**Density of states near the Fermi level, maximum atomic spin moment and work function of films that contain manganese**

In the table below, 10 films that contain manganese are listed together with their density of states near the Fermi level, maximum atomic spin moment and work function, which were calculated with PBEsol using SIESTA. All calculations were performed on structures previously relaxed with PBE.

| crystal | crystal structure | film | DOS within 0.2 eV of the Fermi level (states/eV per atom) | max. spin moment of an atom (μB) | work function (eV) |
|---|---|---|---|---|---|
| MnNi3(111) | Cu3Au type | 6.2 Å | 1.32 | 3.65 | 4.660 |
| MnGaFePt(110) | F-43m | 6.3 Å | 1.17 | 3.86 | 4.619 |
| MnFeNi2(110) | P4/mmm | 3.7 Å | 0.98 | 3.92 | 4.259 |
| LaMn2Ge2(101) | I4/mmm | 3.8 Å | 0.92 | 3.40 | 4.413 |
| Mn2ZnAl(110) | P4/mmm | 3.9 Å | 0.92 | 3.63 | 4.118 |
| MnGa(101) | P4/mmm | 6.5 Å | 0.73 | 3.07 | 4.504 |
| NbMnAs2(10-10) | P-3m1 | 12.4 Å | 0.70 | 3.61 | 4.750 |
| MnInNi2(110) | Heusler | 8.6 Å | 0.66 | 4.06 | 4.336 |
| MnGaGe(100) | P4/nmm | 9.9 Å | 0.49 | 2.81 | 4.482 |
| MnCdTe2(10-10) | P-3m1 | 3.7 Å | 0.38 | 4.32 | 4.599 |

The maximum atomic spin moment ranges from 2.81 μB for MnGaGe(100) to 4.32 μB for MnCdTe2(10-10). No clear relation between the work function and the maximum atomic spin moment is seen in this table. The mean maximum atomic spin moment is 3.25 μB among the 3 crystals that contain gallium and 3.80 μB among those that do not.